The table lists the electron affinity, ionisation energy and minimum direct gap of 13 films that contain oxygen, all calculated with PBE in GPAW. Before these calculations, all structures were relaxed with LDA.

| crystal | crystal structure | film | electron affinity (eV) | ionisation energy (eV) | minimum direct gap (eV) |
|---|---|---|---|---|---|
| LiNbO3(0001) | – | 9 Å, Li at the surface | 2.572 | 6.65 | 4.077 |
| ZrTiO4(100) | I-4m2 | 3.9 Å | 3.388 | 7.11 | 3.984 |
| LiNb2HO6(0001) | – | 9 Å, H at the surface | 4.419 | 7.86 | 3.545 |
| MgO(110) | zinc blende | 6.4 Å | 2.559 | 5.55 | 3.236 |
| GeO2(0001) | P3_121 | 9.4 Å | 4.908 | 8.08 | 3.195 |
| Ta2O5(010) | Cmmm | 6.5 Å | 3.556 | 5.56 | 3.045 |
| Ga2O3(100) | C2/m | 17.7 Å | 4.452 | 6.94 | 2.494 |
| ZnSnO3(001) | C2/m | 5.8 Å | 5.543 | 7.58 | 2.163 |
| HfSiO4(010) | Cmmm | 12.9 Å | 5.490 | 7.18 | 1.686 |
| HfSnO4(100) | Cmmm | 13.4 Å | 5.978 | 7.50 | 1.630 |
| Li2NbBiO6(11-20) | R-3 | 10.3 Å | 5.958 | 7.11 | 1.178 |
| CdO(110) | zinc blende | 10.6 Å | 5.244 | 5.66 | 0.415 |
| InCuO2(11-20) | P6_3/mmc | 4.9 Å | 4.088 | 4.36 | 0.294 |

The largest minimum direct gap in the table belongs to LiNbO3(0001) (4.077 eV), the smallest to InCuO2(11-20) (0.294 eV). Where the electron affinity is larger, the minimum direct gap is usually smaller. With an electron affinity of 5.543 eV, ZnSnO3(001) exceeds InCuO2(11-20) (4.088 eV) in this respect, yet the minimum direct gap of ZnSnO3(001), 2.163 eV, is larger than that of InCuO2(11-20), 0.294 eV.